The following table brings together 14 crystals that contain zinc, with minimum optical phonon frequency and shear modulus for each, as calculated with SevenNet-0 in the program SevenNet 0.13.0.

| crystal | structure | min. optical phonon at Γ (cm⁻¹) | shear modulus (GPa) |
|---|---|---|---|
| ZnHg2Te2S | Imm2 | 11.2 | 9.56 |
| ZnCdHg2Te4 | Pmm2 | 23.4 | 10.73 |
| Ca3ZnCu2O6 | P2/m | 30.6 | 55.58 |
| Y3ZnTlP4 | P-43m | 46.4 | 6.34 |
| ZnCdSnO4 | Imma | 49.1 | 43.86 |
| Mn2ZnAl4Ni | Pmmm | 59.2 | 42.25 |
| Zn2PbO4 | Cmmm | 65.1 | 41.22 |
| ZnCdO2 | P3m1 | 66.6 | 25.31 |
| Mg4ZnCdO6 | P-3m1 | 68.6 | 67.95 |
| ZnO | wurtzite | 92.9 | 38.38 |
| ZnGe2O5 | P-1 | 94.0 | 50.08 |
| Zn2GaNO2 | Cmc2_1 | 102.6 | 50.33 |
| Zn2Al3InO8 | R-3m | 123.6 | 75.90 |
| ZnGeN2 | R3m | 128.2 | 66.13 |

Y3ZnTlP4 has the lowest shear modulus in the table (6.34 GPa), and Zn2Al3InO8 the highest (75.90 GPa). As a rule, crystals with a higher shear modulus here also have a higher minimum optical phonon frequency, though the pattern is not without exceptions. The trend does not always hold. Ca3ZnCu2O6 has a higher shear modulus than ZnO (55.58 GPa against 38.38 GPa), yet its minimum optical phonon frequency is lower: 30.6 cm⁻¹ compared with 92.9 cm⁻¹. Likewise, the shear modulus of ZnCdSnO4 is higher than that of ZnCdO2, 43.86 GPa against 25.31 GPa, and still its minimum optical phonon frequency is lower, with 49.1 cm⁻¹ for ZnCdSnO4 compared with 66.6 cm⁻¹ for ZnCdO2. The 9 crystals in the table that contain oxygen have a mean shear modulus of 49.85 GPa, compared with 27.00 GPa for the rest.